This entry collects maximum atomic spin moment and density of states near the Fermi level for 18 point defects in crystals that contain cobalt. None of the values is measured: I calculated all of them in VASP 6.6.1 with PBEsol.

```
crystal    crystal structure                                    defect  max. spin moment of an atom (μB)  DOS within 0.4 eV of the Fermi level (states/eV per atom)
CoNiSi          half-Heusler                Al-doped, cell of 24 atoms                             0.831                                                      1.153
In2CoAu2                P3m1  far pair of Cu dopants, cell of 30 atoms                             0.845                                                      0.781
Al2CoNi3                P4mm              Co vacancy, cell of 23 atoms                             0.860                                                      0.900
BaCoO3              P6_3/mmc              Ba vacancy, cell of 29 atoms                             0.946                                                      0.433
TaAlCo2              Heusler                Sn-doped, cell of 32 atoms                             0.962                                                      0.612
Co6Ru                   C2/m                                  16.7% Al                             1.353                                                      1.327
Co                       hcp                                  6.25% Zn                             1.552                                                      1.004
Co4Cu3                  P3m1                                  4.17% Ni                             1.581                                                      0.803
LiCo2               P6_3/mmc                                  4.17% Ni                             1.604                                                      1.027
Co3Rh             Cu3Au type                Au-doped, cell of 32 atoms                             1.692                                                      1.355
Co5Pd                 P4/mmm                                     5% Cu                             1.727                                                      1.084
Co3Ni3Pt2               P4mm                                  16.7% Zn                             1.757                                                      1.202
CoCu2Pt3                P3m1                                  8.33% Ir                             1.864                                                      0.780
FeCo2                  P-3m1                                  11.1% Pt                             2.427                                                      1.145
Fe8Co5Ni3               Cmmm                Ga-doped, cell of 32 atoms                             2.429                                                      1.098
MnAlCo2              Heusler                                  12.5% Ni                             2.712                                                      0.558
Fe6Co5Ni                Pmmm                                  16.7% Cu                             2.730                                                      0.790
Fe3Co2Ni7               Pmmm                                  14.3% Au                             2.813                                                      0.906
```

Knowing the density of states near the Fermi level of a crystal in this table tells little about its maximum atomic spin moment. I find the highest density of states near the Fermi level for Au-doped Co3Rh and the lowest for the Ba vacancy in BaCoO3, at 1.355 states/eV per atom and 0.433 states/eV per atom respectively.